This table gives calculated effective electron mass, effective hole mass and band gap of 9 crystals of space group R3m. The calculations were done with PBE in VASP 6.6.1. Structure relaxation had been done beforehand with PBEsol. Mean atomic mass follows from the formula alone and is not a result of the calculations.

```
crystal,electron mass (mₑ),mean atomic mass (u),hole mass (mₑ),band gap (eV)
ZnPbTe2,0.39,131.9,0.391,0.461
Hf2NiPtGe2,0.81,126.0,0.556,0.762
TiSnPb2O6,0.94,67.7,0.778,2.573
ZrHfSn2O6,0.40,60.3,0.902,2.753
ZrTiSn2O6,1.41,47.3,0.709,2.066
SiGe4SnN8,0.46,39.2,0.726,1.637
Si4Ge,0.27,37.0,0.193,0.513
GaBP2,0.32,35.6,0.265,0.396
GaAlN2,0.23,31.2,0.506,2.692
```

At 1.41 mₑ, the effective electron mass of ZrTiSn2O6 is the largest in the table. At 0.23 mₑ, that of GaAlN2 is the smallest. Crystals with larger effective electron masses mostly have larger effective hole masses as well. ZrTiSn2O6 and ZrHfSn2O6 go against this. ZrTiSn2O6 has the larger effective electron mass (1.41 mₑ against 0.40 mₑ), yet its effective hole mass, 0.709 mₑ, is smaller than that of ZrHfSn2O6, 0.902 mₑ. Averaged over the 3 crystals that contain oxygen, the effective electron mass is 0.92 mₑ. For the remaining crystals it is 0.41 mₑ.